For 10 films with (100) faces, the surface energy, mean nearest-neighbour distance and work function are given in the following table. The values were obtained from calculations with r2SCAN in VASP.

| crystal | crystal structure | film | surface energy (J/m²) | mean nearest-neighbour distance (Å) | work function (eV) |
|---|---|---|---|---|---|
| Ag2PdO2(100) | Immm | 10.7 Å | 1.4 | 2.131 | 4.9 |
| ThSb2(100) | P4/nmm | 4.4 Å | 0.8 | 3.020 | 5.1 |
| PtIrGe2(100) | Pmn2_1 | 5.5 Å | 1.6 | 2.443 | 4.8 |
| CuAg2Sn(100) | Pmmn | 9.2 Å | 0.7 | 2.793 | 4.5 |
| NiCu2Ag(100) | I-4m2 | 3.7 Å | 1.5 | 2.467 | 4.6 |
| Al5Ag(100) | C2/m | 7.0 Å | 0.9 | 2.826 | 4.0 |
| Lu2Pd2Pb(100) | P4/mbm | 3.8 Å | 1.3 | 2.830 | 3.7 |
| SiC(100) | C2/m | 5.0 Å | 1.9 | 1.688 | 4.5 |
| WMoN(100) | I-4m2 | 4.2 Å | 2.0 | 2.096 | 4.1 |
| AgAu3Pd2(100) | C2/m | 11.6 Å | 1.1 | 2.831 | 5.1 |

In general, the surface energy tends to be lower where the mean nearest-neighbour distance is larger. This is a tendency, not a strict rule. An exception to this tendency is formed by AgAu3Pd2(100) and CuAg2Sn(100). The mean nearest-neighbour distance of AgAu3Pd2(100) is larger (2.831 Å against 2.793 Å), yet its surface energy (1.1 J/m²) is higher than that of CuAg2Sn(100) (0.7 J/m²). If Ag2PdO2(100) is compared with WMoN(100), almost equal values of mean nearest-neighbour distance are found, 2.131 Å and 2.096 Å. The surface energy is clearly different, though: 1.4 J/m² and 2.0 J/m².